# Computed net spin moment per atom and band gap of crystals that contain indium

We run r2SCAN+rVV10 calculations in the unnamed code on 7 crystals that contain indium and collect their net spin moment per atom and band gap in the table below. We don't relax the structures in these runs. That step uses r2SCAN, a different method, and happens first.

```
crystal           net moment per atom (μB)  band gap (eV)
In2NiF4 (I4/mmm)                     0.286           2.13
In2CoF4 (I4/mmm)                     0.429           0.74
CrIn2TeO8 (Cmmm)                     0.167           0.31
In4Co7Au (P2/m)                      0.836           0.00
InFe (P6/mmm)                        1.205           0.00
InFe2Pb (Imm2)                       1.247           0.00
In2FeF4 (I4/mmm)                     0.575           0.00
```

The net spin moment per atom runs from 0.167 μB for CrIn2TeO8 up to 1.247 μB for InFe2Pb. When the band gap goes up, the net spin moment per atom mostly goes down.

Not every pair follows it. In2NiF4 has a band gap of 2.13 eV and CrIn2TeO8 one of 0.31 eV, but the net spin moment per atom of In2NiF4 is 0.286 μB, which is larger than the 0.167 μB of CrIn2TeO8. Among these crystals, 3 contain iron. Their net spin moment per atom averages 1.009 μB, compared with 0.429 μB for the others.